**Calculated transverse speed of sound and density for crystals of space group C222 that contain germanium**

The table lists transverse speed of sound and density for 8 crystals of space group C222 that contain germanium. All values were calculated at the PET-OMat-S level with UPET.

```
crystal	transverse speed of sound (km/s)	density (g/cm³)
ZrTi3Si4Ge4	3.917	5.58
NbMo2Ge6	3.348	8.41
TaV2Ge6	3.215	8.60
Zr2TaGe6	3.111	8.34
Ti2TaVSi4Ge4	3.859	6.77
TaW2Ge6	2.803	11.51
Si11Ge	3.529	3.38
Ti2NbGe6	3.311	7.08
```

On the whole, the density is lower in crystals whose transverse speed of sound is higher. ZrTi3Si4Ge4 and Si11Ge go against this tendency. ZrTi3Si4Ge4 has the higher transverse speed of sound (3.917 km/s against 3.529 km/s), but its density is higher (5.58 g/cm³ against 3.38 g/cm³). The 3 crystals that contain silicon have a mean density of 5.24 g/cm³. The others average 8.79 g/cm³.